**Calculated bulk modulus, minimum optical phonon frequency, lattice parameter a and elastic constant C33 for crystals of space group I-4 that contain tellurium**

This table collects 17 crystals of space group I-4 that contain tellurium. Their bulk modulus, minimum optical phonon frequency, lattice parameter a and elastic constant C33 were calculated with UPET 0.3.1 at the PET-OMAD-S level.

| crystal | bulk modulus (GPa) | min. optical phonon at Γ (cm⁻¹) | a (Å) | C33 (GPa) |
|---|---|---|---|---|
| GaCu2BTe4 | 63.67 | 57.1 | 5.82 | 87.69 |
| Zn4TeSe2S | 61.06 | 63.9 | 5.68 | 83.52 |
| CdCu2GeTe4 | 51.02 | 44.6 | 6.09 | 65.75 |
| ZnAg2GeTe4 | 46.67 | 28.8 | 6.28 | 57.68 |
| GaCuBTe4 | 43.08 | 61.3 | 5.48 | 47.07 |
| LiIn2AgTe4 | 32.97 | 38.5 | 6.42 | 46.61 |
| ZnGa2Te4 | 32.88 | 57.9 | 5.93 | 52.72 |
| Ga2CdTe4 | 29.19 | 50.8 | 6.09 | 48.52 |
| Ga2HgTe4 | 29.11 | 41.3 | 6.09 | 48.35 |
| Al2CdTe4 | 28.97 | 50.7 | 6.13 | 47.60 |
| Al2HgTe4 | 28.75 | 40.3 | 6.13 | 47.22 |
| AlGaHgTe4 | 28.49 | 38.2 | 6.10 | 47.77 |
| AlTlHgTe4 | 27.00 | 33.7 | 6.10 | 35.84 |
| AlHgBiTe4 | 25.65 | 28.8 | 6.16 | 26.71 |
| Tl2CdTe4 | 24.79 | 39.4 | 6.22 | 36.07 |
| In2CdTe4 | 24.74 | 45.6 | 6.23 | 35.71 |
| In2HgTe4 | 22.91 | 36.7 | 6.24 | 39.75 |

If you sort by bulk modulus, GaCu2BTe4 comes out on top with 63.67 GPa, while In2HgTe4 sits at the bottom with 22.91 GPa. There is a general trend in the table for the elastic constant C33 to be higher where the bulk modulus is higher.

One exception is GaCuBTe4. Its bulk modulus is higher than that of Ga2HgTe4 (43.08 GPa against 29.11 GPa), yet its elastic constant C33 is lower (47.07 GPa against 48.35 GPa). A further case is LiIn2AgTe4 compared with AlGaHgTe4. Here LiIn2AgTe4 has the higher bulk modulus, 32.97 GPa against 28.49 GPa, and still its elastic constant C33 (46.61 GPa) is lower than that of AlGaHgTe4 (47.77 GPa). Along Al2CdTe4 28.97 GPa, Ga2CdTe4 29.19 GPa, In2CdTe4 24.74 GPa, Tl2CdTe4 24.79 GPa, where one element descends its group, the bulk modulus changes direction rather than moving steadily.